Computed maximum gap near the Fermi level and defect formation energy of point defects in crystals that contain silicon

Here are 14 point defects in crystals that contain silicon. For each one we give the maximum gap near the Fermi level and defect formation energy, calculated with PBEsol in Quantum ESPRESSO.

```
crystal         crystal structure                                                       defect  max. gap near the Fermi level (eV)  defect formation energy (eV)
Ge2SiN4                    P2_1/m            Si-on-Ge antisite (site 2 of 2), cell of 28 atoms                                2.76                          −2.4
SiC                           R3m                             H interstitial, cell of 41 atoms                                1.42                           2.8
Si                        diamond                            Si interstitial, cell of 55 atoms                                0.41                           3.0
CdCu2SiSe4                    I-4                            Se interstitial, cell of 33 atoms                                0.31                           1.9
SiGeO4                    P-42_1m                          Ge-on-Si antisite, cell of 24 atoms                                2.93                           3.2
TiSi4C5                       R3m                          Si-on-Ti antisite, cell of 40 atoms                                1.31                          −0.3
Si5Ge                        C2/m                   Si vacancy (site 3 of 5), cell of 23 atoms                                0.41                           2.9
SiGe                         P3m1  Si-on-Ge antisite (next to 3 Ge and 1 Si), cell of 32 atoms                                0.34                          −0.1
SrSiN2                     P2_1/c                                 Sr vacancy, cell of 31 atoms                                3.03                           5.8
SiGeN2O                        Cm                          Si-on-Ge antisite, cell of 30 atoms                                3.67                          −2.7
SiO2                       P3_121                            Li interstitial, cell of 28 atoms                                5.46                           1.3
Si3GeO8                      Cmmm            Ge-on-Si antisite (site 1 of 2), cell of 24 atoms                                3.73                           3.3
Sr3TaAl3Si2O14               P321          O vacancy (next to 1 Al and 1 Ta), cell of 45 atoms                                2.28                           6.2
OsSi                        P2_13                                 Os vacancy, cell of 31 atoms                                0.33                          −0.1
```

The defect formation energy spans a range from −2.7 eV for the Si-on-Ge antisite in SiGeN2O to 6.2 eV for the O vacancy in Sr3TaAl3Si2O14. Sort the crystals by the defect formation energy, and the maximum gap near the Fermi level shows no clear pattern. A note on the defects: they carry no charge, and their energies assume atoms are exchanged with the pure elements.